**Table of volume per atom and transverse speed of sound for crystals that contain oxygen**

The table below lists the volume per atom and transverse speed of sound of 8 crystals that contain oxygen. All values were calculated with SG4 in VASP.

| crystal | structure | volume per atom (Å³) | transverse speed of sound (km/s) |
|---|---|---|---|
| MgAlGaO4 | Imma | 9.96 | 4.461 |
| TeO3 | R-3c | 11.69 | 4.032 |
| Ca2MgO3 | P-3m1 | 12.18 | 4.797 |
| SnO2 | Pbca | 12.76 | 3.304 |
| ReO3 | ReO3 type | 13.37 | 4.249 |
| SnO2 | I4_1/amd | 13.79 | 2.877 |
| BaZrO3 | cubic perovskite | 14.62 | 3.947 |
| Ba2Cu2O3 | C2/m | 20.53 | 1.836 |

Of all crystals in the table, Ca2MgO3 has the highest transverse speed of sound, at 4.797 km/s. The lowest transverse speed of sound belongs to Ba2Cu2O3, at 1.836 km/s. On the whole, the crystals with the larger volume per atom are those with the lower transverse speed of sound. Compare Ca2MgO3 with MgAlGaO4. The volume per atom is 12.18 Å³ for Ca2MgO3 and 9.96 Å³ for MgAlGaO4. The transverse speed of sound, however, is 4.797 km/s for Ca2MgO3 and 4.461 km/s for MgAlGaO4, so it is higher for Ca2MgO3.